# Magnesium vacancies: defect formation energy, maximum shift of a host atom and outward shift of the neighbours

The following defect formation energy, maximum shift of a host atom and outward shift of the neighbours values were obtained from Quantum ESPRESSO calculations with PBEsol. The set comprised 9 magnesium vacancies.

```
crystal,crystal structure,defect,defect formation energy (eV),max. shift of a host atom (Å),mean outward shift of neighbours (Å)
MgTiAlInN4,P3m1,"Mg vacancy, cell of 31 atoms",5.09,0.10,0.03
MgZn3O4,Pm-3m,"Mg vacancy, cell of 31 atoms",7.10,0.12,0.12
KMgH3,cubic perovskite,"Mg vacancy, cell of 39 atoms",5.40,0.12,0.12
MgZn2O3,R3,"Mg vacancy (site 1 of 2), cell of 23 atoms",8.22,0.22,0.20
MgMnTe2,P3m1,"Mg vacancy (site 1 of 3), cell of 35 atoms",2.59,0.26,-0.25
Mg2Au3,P-3m1,"Mg vacancy, cell of 29 atoms",1.95,0.41,-0.06
Mg6SO5,P2/m,"Mg vacancy (site 2 of 4), cell of 23 atoms",5.82,0.47,0.05
MgZn2CdO4,Pm,"Mg vacancy, cell of 31 atoms",7.90,0.96,0.44
CaLi4MgSi2,R3m,"Mg vacancy, cell of 31 atoms",0.22,1.35,-0.17
```

In most cases, the crystals with the higher defect formation energy also showed the larger outward shift of the neighbours. The trend did not hold for the Mg vacancy in MgZn2O3 compared with the Mg vacancy in MgZn2CdO4. Although the Mg vacancy in MgZn2O3 had the higher defect formation energy (8.22 eV versus 7.90 eV), its outward shift of the neighbours (0.20 Å) was smaller than that of the Mg vacancy in MgZn2CdO4 (0.44 Å).

The defects were treated as neutral. Energies were referenced to exchange of atoms with the pure elements.